## Debye temperature and maximum zone-centre phonon frequency without LO shift across crystals that contain gallium

For 10 crystals that contain gallium, the Debye temperature and maximum zone-centre phonon frequency without LO shift given below were calculated at the PBE level using VASP.

| crystal | structure | elastic Debye temperature (K) | max. phonon at Γ, no LO shift (cm⁻¹) |
|---|---|---|---|
| GaIn4As5 | Imm2 | 246.88 | 230.66 |
| GaInS3 | R3c | 258.79 | 331.18 |
| Ga3SbAsP | Cm | 317.71 | 333.40 |
| GaInAsN | I2_12_12_1 | 320.87 | 478.16 |
| YGaN2 | P-4m2 | 355.80 | 583.33 |
| YGa2N3 | P-3m1 | 493.72 | 597.04 |
| GaN | zinc blende | 607.46 | 513.01 |
| TiGa3N4 | Pm-3m | 617.78 | 531.69 |
| AlGa2N3 | P3m1 | 678.48 | 728.42 |
| Sc2AlGaN4 | P2/m | 752.37 | 652.40 |

As a rule, though not without exception, the crystals with a higher maximum zone-centre phonon frequency without LO shift also show a higher Debye temperature. The tendency does not hold for YGaN2 compared with GaN. Although the maximum zone-centre phonon frequency without LO shift of YGaN2 is higher, 583.33 cm⁻¹ as opposed to 513.01 cm⁻¹, its Debye temperature of 355.80 K is lower than the 607.46 K of GaN.

Among the crystals listed, AlGa2N3 has the highest maximum zone-centre phonon frequency without LO shift (728.42 cm⁻¹) and GaIn4As5 the lowest (230.66 cm⁻¹). Separating the table into the 7 crystals that contain nitrogen and the rest gives mean values of maximum zone-centre phonon frequency without LO shift of 583.44 cm⁻¹ and 298.41 cm⁻¹, respectively.